**Minimum optical phonon frequency and formation energy of crystals that contain yttrium from calculation**

Using GPAW 26.7.0 with PBE, we calculated the minimum optical phonon frequency and formation energy of 8 crystals that contain yttrium, and the results are collected in the table.

```
crystal    structure  min. optical phonon at Γ (cm⁻¹)  formation energy (eV/atom)
YAg2          I4/mmm                               99                      -0.351
YSc2N3         P-3m1                              143                      -1.802
Y2ScInN4          Cm                              102                      -1.217
YNbO4          P-4m2                             -202                      -2.949
Y3Ag2         P4/mbm                               44                      -0.247
LaYAl2O6      P4/mmm                             -172                      -3.196
YNbO4           P2_1                               98                      -3.101
Y2Pt2SbAs        R3m                               55                      -1.166
```

Values of formation energy range from -3.196 eV/atom for LaYAl2O6 up to -0.247 eV/atom for Y3Ag2. Here, minimum optical phonon frequency and formation energy show no consistent connection.

Mean formation energy: -3.082 eV/atom for the 3 crystals that contain oxygen, -0.957 eV/atom for the others. Similar minimum optical phonon frequency need not mean similar formation energy: YAg2 (99 cm⁻¹, -0.351 eV/atom) and YNbO4 (P2_1) (98 cm⁻¹, -3.101 eV/atom) show this. Phonon frequencies below zero in the table are imaginary frequencies. Their presence means the structure cannot be stable as it stands.